# Bulk modulus, Poisson's ratio, elastic constant C44 and Fermi velocity across a set of crystals with the half-Heusler structure

The table lists bulk modulus, Poisson's ratio, elastic constant C44 and Fermi velocity for 11 crystals with the half-Heusler structure, all calculated with PBE in VASP.

```
crystal,bulk modulus (GPa),Poisson's ratio,C44 (GPa),mean Fermi velocity (×10⁵ m/s)
LiMgBi,33.7,0.31,21.9,6.427
TiFeP,157.0,0.31,76.5,1.851
VNiSi,167.4,0.31,86.0,1.348
MgAuSn,67.5,0.32,31.3,9.700
NbNiSi,176.2,0.32,74.6,3.057
TaNiSi,186.8,0.33,74.3,3.737
CoPdSi,173.2,0.35,43.5,4.302
LiMgAl,31.6,0.42,4.2,8.917
GaCuSi,84.9,0.42,17.5,8.994
AgHgO,80.9,0.44,3.6,6.431
PtMoSi,188.8,0.49,9.8,2.372
```

At the top of the range, MgAuSn reaches a Fermi velocity of 9.700 ×10⁵ m/s. At the bottom stands VNiSi with 1.348 ×10⁵ m/s. A tendency is clear: where the bulk modulus is higher, the Fermi velocity is mostly lower. TaNiSi runs against this: its bulk modulus is higher than that of TiFeP (186.8 GPa against 157.0 GPa), yet its Fermi velocity, 3.737 ×10⁵ m/s, is higher than the 1.851 ×10⁵ m/s of TiFeP. In GaCuSi versus LiMgBi the tendency breaks down too. Although GaCuSi has the higher bulk modulus, at 84.9 GPa against 33.7 GPa, the Fermi velocity of GaCuSi (8.994 ×10⁵ m/s) is higher than that of LiMgBi (6.427 ×10⁵ m/s). A mean Fermi velocity of 8.348 ×10⁵ m/s belongs to the 3 crystals that contain magnesium. For the remaining crystals it is 4.011 ×10⁵ m/s. In the series VNiSi 1.348 ×10⁵ m/s, NbNiSi 3.057 ×10⁵ m/s, TaNiSi 3.737 ×10⁵ m/s, one element is replaced by the next one down its group each time, and the Fermi velocity increases at each step.